Included here are 6 crystals that contain sulfur, each with its density, formation energy and volume per atom. The calculations were carried out in VASP at the HSE06 level.

| crystal | structure | density (g/cm³) | formation energy (eV/atom) | volume per atom (Å³) |
|---|---|---|---|---|
| CuBS2 | I-42d | 4.07 | -0.457 | 14.124 |
| Cu2GeS3 | Cc | 4.40 | -0.425 | 18.593 |
| CuInS2 | I-42d | 4.68 | -0.625 | 21.492 |
| CuAgSb2S4 | Pmn2_1 | 5.02 | -0.255 | 22.454 |
| SrAu2SiS4 | I222 | 5.43 | -0.893 | 24.393 |
| GaAgHg2Se3S | Cm | 6.67 | -0.435 | 26.380 |

Every crystal occupies the same position whether the table is ranked by density or by volume per atom. The values of density span from 4.07 g/cm³ (CuBS2) up to 6.67 g/cm³ (GaAgHg2Se3S).